**Crystals that contain carbon: elastic constant C12, mean nearest-neighbour distance, elastic constant C44 and elastic constant C13**

Listed below are 14 crystals that contain carbon with their elastic constant C12, mean nearest-neighbour distance, elastic constant C44 and elastic constant C13, as obtained from PBEsol calculations in the unnamed plane-wave code.

```
crystal,structure,C12 (GPa),mean nearest-neighbour distance (Å),C44 (GPa),C13 (GPa)
HfNbSiC,P4/mmm,156.9,2.4218,72,62
MgTi4InC2,P-6m2,75.3,2.3369,14,42
HfMoPC,P3m1,133.1,2.3026,123,131
Ta4NbC5,P-6m2,182.9,2.2543,79,150
Ti2RuC,P6_3/mmc,134.5,2.2368,37,138
HfTaNbC3,I4mm,215.1,2.2246,185,120
NbVRuC,P-6m2,202.0,2.2168,46,171
TaNbCN,P-6m2,201.1,2.2143,149,130
Ta2VMoC2,P3m1,163.2,2.1102,107,147
Ti5NbC3,P31m,61.9,2.1071,9,63
V4SiC3,P6_3/mmc,162.6,2.0882,198,167
Sc2AlC2,I4/mmm,82.0,2.0728,83,64
VAlC2,R-3m,132.6,2.0725,131,156
InCuC2O6,R-3,98.2,1.4730,8,67
```

Between elastic constant C13 and mean nearest-neighbour distance there is no evident correlation here. Of all entries, HfNbSiC has the largest mean nearest-neighbour distance, 2.4218 Å, and InCuC2O6 the smallest mean nearest-neighbour distance, 1.4730 Å.